Crystals that contain indium: effective electron masses

I calculated the effective electron masses of 11 crystals that contain indium with r2SCAN in VASP, and the table below lists the results. The crystal structures had been relaxed with PBE before these calculations. Mean atomic masses follow from the formulas alone.

```
crystal       structure  mean atomic mass (u)  electron mass (mₑ)
NaMn2InTe4        I-42m                    95               0.733
AlInCu2O4          Pnnm                    42               0.548
Al2GaInCu4O8       P2/m                    39               0.540
ScInN2               Cm                    47               0.522
Sc3InN4            C2/m                    38               0.473
Sc8AlInN10          P-1                    32               0.356
AlGa2InO6            R3                    38               0.258
AlIn3O6              R3                    47               0.222
ZnIn2O4          spinel                    51               0.200
In2CdO4          spinel                    58               0.186
AlIn5N6            P31m                    57               0.069
```

Sorting by the mean atomic mass does not bring the effective electron mass into any recognisable order. Of all rows, NaMn2InTe4 shows the largest effective electron mass, at 0.733 mₑ. The smallest effective electron mass belongs to AlIn5N6, at 0.069 mₑ.